This table holds calculated longitudinal speed of sound and maximum zone-centre phonon frequency without LO shift for 17 crystals of three elements. The method is PET-MAD-S 1.6+D3(BJ), and the program is UPET. Unlike the other columns, the mean atomic mass is taken from the formula alone.

```
crystal   structure  mean atomic mass (u)  longitudinal speed of sound (km/s)  max. phonon at Γ, no LO shift (cm⁻¹)
BaSrBi         Imm2                144.64                                 2.9                                115.23
Hg4Se3S          Pm                133.92                                 2.9                                249.31
Cd2TeSe         R3m                107.85                                 3.3                                173.26
YAgSe2         P3m1                 88.68                                 3.6                                214.82
AlIn6As7        R3m                 88.60                                 4.2                                367.93
Al5Sb4As        I-4                 69.69                                 4.8                                333.46
Ba3WO6          R-3                 69.18                                 4.5                                789.85
In2CS          P3m1                 68.43                                 4.6                                557.10
Y3In5N8        Cmm2                 59.55                                 6.3                                589.85
LuSc3N4       P-43m                 45.73                                 6.1                                604.25
Mg3SbP         P3m1                 45.13                                 4.7                                311.95
Mg2SeS        P-4m2                 39.91                                 5.3                                336.87
Zr3Si3N8        P-6                 33.57                                 6.2                                995.16
Al2InF9      P4/mmm                 28.31                                 7.5                                870.29
Sc4AlN5      I4/mmm                 27.68                                10.2                                783.03
Al4GaN5         R3m                 24.77                                 9.7                                856.98
Al2PN           R3m                 24.74                                 8.8                                682.78
```

Crystals with a higher mean atomic mass mostly have a lower longitudinal speed of sound. Compare Y3In5N8 and Mg2SeS. The mean atomic mass of Y3In5N8 is higher, 59.55 u against 39.91 u, but its longitudinal speed of sound is higher: 6.3 km/s against 5.3 km/s. Al5Sb4As against In2CS is another exception. Al5Sb4As has the higher mean atomic mass, 69.69 u against 68.43 u, yet its longitudinal speed of sound is higher: 4.8 km/s against 4.6 km/s. Mean longitudinal speed of sound: 7.9 km/s for the 6 crystals that contain nitrogen, 4.4 km/s for all others.